**Sheets that contain tantalum: calculated layer spacing, energy above the bulk and density of states near the Fermi level**

For 6 sheets that contain tantalum, the layer spacing, energy above the bulk and density of states near the Fermi level listed here were calculated with r2SCAN+rVV10, using the unnamed code.

```
crystal        form  layer spacing (Å)  energy above the bulk (J/m²)  DOS within 0.2 eV of the Fermi level (states/eV per atom)
TaMoSe4    3 layers               6.41                          0.43                                                      0.519
Ti2TaSe6   2 layers               6.17                          0.37                                                      0.415
TaSnSe4    2 layers               6.11                          0.33                                                      0.393
TaWS4      3 layers               6.11                          0.40                                                      0.351
TaWMoS6    2 layers               6.10                          0.41                                                      0.289
TaSn2SeS5  2 layers               5.98                          0.28                                                      0.195
```

With 0.519 states/eV per atom, TaMoSe4 has the highest density of states near the Fermi level in the table, and TaSn2SeS5 has the lowest, at 0.195 states/eV per atom. Where the layer spacing is larger, the density of states near the Fermi level is usually higher too. For the 3 crystals that contain sulfur, the density of states near the Fermi level averages 0.278 states/eV per atom, whereas the other crystals average 0.442 states/eV per atom.